This table covers Poisson's ratio, maximum zone-centre phonon frequency without LO shift and effective electron mass for 11 crystals of space group R3. The numbers come from calculations. They were run in VASP with PBEsol.

<table>
<tr><th>crystal</th><th>Poisson's ratio</th><th>max. phonon at Γ, no LO shift (cm⁻¹)</th><th>electron mass (mₑ)</th></tr>
<tr><td>ScAlGa2Se6</td><td>0.373</td><td>277</td><td>0.089</td></tr>
<tr><td>ZnSnBi2O6</td><td>0.362</td><td>608</td><td>1.070</td></tr>
<tr><td>ScAlGa2S6</td><td>0.353</td><td>367</td><td>0.518</td></tr>
<tr><td>AlGaIn2S6</td><td>0.340</td><td>359</td><td>0.106</td></tr>
<tr><td>YGa2InO6</td><td>0.332</td><td>621</td><td>0.272</td></tr>
<tr><td>Sc3BiO6</td><td>0.310</td><td>641</td><td>1.289</td></tr>
<tr><td>ScAlGa2O6</td><td>0.303</td><td>675</td><td>0.370</td></tr>
<tr><td>ScAl5N6</td><td>0.282</td><td>742</td><td>0.816</td></tr>
<tr><td>Na2NbBiO6</td><td>0.274</td><td>783</td><td>0.511</td></tr>
<tr><td>LuAl3O6</td><td>0.273</td><td>731</td><td>0.389</td></tr>
<tr><td>Mg2SiGeO6</td><td>0.254</td><td>729</td><td>0.399</td></tr>
</table>

ScAlGa2Se6 has the highest Poisson's ratio in the table, at 0.373. Mg2SiGeO6 has the lowest, at 0.254. There is an inverse trend here. Where the maximum zone-centre phonon frequency without LO shift is higher, the Poisson's ratio is mostly lower. An exception is ZnSnBi2O6 compared with AlGaIn2S6. Its maximum zone-centre phonon frequency without LO shift is higher: 608 cm⁻¹ versus 359 cm⁻¹. Its Poisson's ratio is higher: 0.362 versus 0.340. ScAl5N6 and Mg2SiGeO6 likewise go against the tendency. The maximum zone-centre phonon frequency without LO shift of ScAl5N6 is 742 cm⁻¹, and that of Mg2SiGeO6 is 729 cm⁻¹. The higher maximum zone-centre phonon frequency without LO shift belongs to ScAl5N6. Even so, ScAl5N6 has the higher Poisson's ratio. Its value is 0.282, compared with 0.254 for Mg2SiGeO6. Consider the crystals that contain gallium. There are 5 of them. On average their Poisson's ratio is 0.340, against 0.292 for the others.

Not all of these crystals may be possible to make. Calculations of this kind cannot tell. Some are known only on paper.